**Computed values of minimum optical phonon frequency and formation energy for crystals of space group Cmcm**

For 10 crystals of space group Cmcm, the minimum optical phonon frequency and formation energy were calculated with PBEsol using the unnamed plane-wave code. The results are collected in the following table.

| crystal | min. optical phonon at Γ (cm⁻¹) | formation energy (eV/atom) |
|---|---|---|
| AlNi | 65 | −0.4455 |
| ThRbCuS3 | 42 | −1.5067 |
| Nb3Mo | 152 | −0.0605 |
| CaSO4 | 60 | −2.3095 |
| BaBiIO2 | 55 | −1.9491 |
| VC | −402 | −0.1088 |
| BaLuIO2 | 32 | −2.8227 |
| Li2CrO4 | 92 | −2.0454 |
| Tl2PbO3 | −68 | −0.6599 |
| ThFe2SiC | 104 | −0.5820 |

For these crystals, knowing the formation energy gives little indication of the minimum optical phonon frequency. Of the crystals in the table, Nb3Mo has the highest minimum optical phonon frequency (152 cm⁻¹) and VC the lowest (−402 cm⁻¹).

Where a phonon frequency appears with a minus sign in the table, it represents an imaginary mode. The structure in question is therefore not stable in this arrangement. The calculations say nothing about whether all of these crystals can be made. Some of them have not been made and exist only as proposals.